### Crystals of space group P3m1 that contain nitrogen: calculated volume per atom, lattice parameter c and product of resistivity and mean free path

Calculations with PBE in Quantum ESPRESSO 7.5 give the volume per atom, lattice parameter c and product of resistivity and mean free path listed below for 8 crystals of space group P3m1 that contain nitrogen. The mean atomic masses are obtained from the formulas, not from the calculations.

```
crystal  volume per atom (Å³)  mean atomic mass (u)   c (Å)  resistivity × mean free path (×10⁻¹⁶ Ω m²)
ZrNbCN                   11.7                 52.54  5.4692                                       23.06
NbCrCN                    9.8                 42.73  5.5237                                       12.85
NbRuCN                   10.8                 55.00  5.6807                                        9.21
AlMoN2                   11.3                 37.74  5.7456                                       10.72
NbWCN                    10.8                 75.69  5.7608                                       21.29
NbMoCN                   10.8                 53.72  5.7822                                       21.09
AlWN2                    11.3                 59.71  5.8040                                       12.05
HfWCN                    11.3                 97.09  5.8139                                       15.64
```

No clear connection between the volume per atom and the product of resistivity and mean free path can be seen among these crystals. Among these crystals, the product of resistivity and mean free path of ZrNbCN is the largest, at 23.06 ×10⁻¹⁶ Ω m². That of NbRuCN is the smallest, at 9.21 ×10⁻¹⁶ Ω m².

With PBE, volumes are typically a little larger than measured, and densities correspondingly a little too low. Not all of the crystals considered here are necessarily accessible, since calculations of this kind do not decide that, and some exist only on paper.